For 12 films that contain nickel we list here the mean nearest-neighbour distance and surface energy, which were obtained from calculations with SevenNet-0, carried out in SevenNet 0.13.0.

| crystal | crystal structure | film | mean nearest-neighbour distance (Å) | surface energy (J/m²) |
|---|---|---|---|---|
| ZrNi(001) | Cmcm | 10.1 Å | 2.586 | 1.721 |
| Fe2NiPt3(001) | P2/m | 19.8 Å | 2.572 | 1.312 |
| InNi2Sb(100) | Pmn2_1 | 5.8 Å | 2.550 | 0.859 |
| Ti3TaAl6Ni2(100) | P2/m | 6.7 Å | 2.546 | 1.445 |
| Hf2NiPtGe2(11-20) | R3m | 6.3 Å | 2.537 | 1.502 |
| NiPd(001) | Pmmn | 10.8 Å | 2.517 | 1.428 |
| NiCu5(010) | C2/m | 7.5 Å | 2.480 | 1.555 |
| NiCu(110) | P4/mmm | 10.5 Å | 2.475 | 1.678 |
| Fe3CoNi2(010) | C2/m | 5.4 Å | 2.469 | 2.066 |
| MnNiAs(110) | half-Heusler | 4.0 Å | 2.411 | 1.182 |
| NiPtSi2(010) | Pmc2_1 | 17.2 Å | 2.341 | 1.617 |
| CoNi2Si6(100) | Immm | 7.5 Å | 2.299 | 0.962 |

As far as this set of crystals is concerned, the mean nearest-neighbour distance gives no clear indication of the surface energy. Although the mean nearest-neighbour distance of NiCu5(010) (2.480 Å) is close to that of Fe3CoNi2(010) (2.469 Å), the two are clearly apart in surface energy, with 1.555 J/m² against 2.066 J/m².